### Computed density and net spin moment per atom of crystals that contain calcium

The density and net spin moment per atom shown here for 11 crystals that contain calcium come from PBE calculations run in Quantum ESPRESSO.

| crystal | density (g/cm³) | net moment per atom (μB) |
|---|---|---|
| BaCaMn2O6 (P4/mmm) | 5.525 | 0.600 |
| Ca4MnS5 (P-6m2) | 2.318 | 0.500 |
| CaFe2PbO6 (P4/mmm) | 6.685 | 0.728 |
| CaCoPdSb2 (I-4m2) | 6.724 | 0.000 |
| CaRuO3 (I4/mcm) | 5.378 | 0.396 |
| CaMn2AsP (P3m1) | 4.294 | 0.004 |
| CaLiVF6 (P-31c) | 3.031 | 0.222 |
| Ca3Ru2O7 (I4/mmm) | 4.792 | 0.332 |
| CaRuO3 (cubic perovskite) | 5.207 | 0.406 |
| CaCoO2 (P4/mmm) | 4.643 | 0.513 |
| CaTi4O8 (R-3m) | 3.462 | 0.075 |

Of all entries, CaFe2PbO6 has the largest net spin moment per atom, at 0.728 μB, and CaCoPdSb2 the smallest, at 0.000 μB. For this set of crystals, net spin moment per atom and density vary without any clear connection. Net spin moment per atom averages 0.436 μB among the 7 crystals that contain oxygen and 0.181 μB among the others.